### Crystals of four elements compared by maximum atomic spin moment, volume per atom and formation energy

Take 7 crystals of four elements. Their maximum atomic spin moment, volume per atom and formation energy were worked out with PBE in VASP 6.6.1, and that is what the table shows. We didn't calculate the mean atomic mass. You can read it off the chemical formula.

| crystal | max. spin moment of an atom (μB) | volume per atom (Å³) | mean atomic mass (u) | formation energy (eV/atom) |
|---|---|---|---|---|
| NaZn3CrSi (C2/m) | 3.0 | 17.9 | 49.9 | 0.178 |
| Na3Mg3FeGe4 (P6_3mc) | 1.8 | 21.9 | 44.4 | -0.050 |
| VFeNiB (I-4) | 1.6 | 10.0 | 44.1 | -0.282 |
| BaCoPtSn2 (P4/nmm) | 0.8 | 23.6 | 125.8 | -0.480 |
| Li2Co12As3P4 (P-6) | 0.8 | 11.9 | 50.9 | -0.505 |
| CrNiMo4P6 (C2/m) | 0.0 | 14.1 | 56.7 | -0.528 |
| Zr2AlCo12Sn11 (P-6m2) | 0.0 | 16.0 | 85.5 | -0.133 |

Averaged over the 3 crystals that contain cobalt, the maximum atomic spin moment is 0.5 μB. For the remaining ones it is 1.6 μB. The formation energy and the maximum atomic spin moment go the same way on the whole, in that the higher the one, the larger the other, as a rule rather than without fail. Compare Zr2AlCo12Sn11 with BaCoPtSn2. The formation energy is higher for Zr2AlCo12Sn11 (-0.133 eV/atom against -0.480 eV/atom), but the maximum atomic spin moment of Zr2AlCo12Sn11 is smaller (0.0 μB against 0.8 μB). Calculations like these can't show whether every one of these crystals can be made, and some are known only on paper.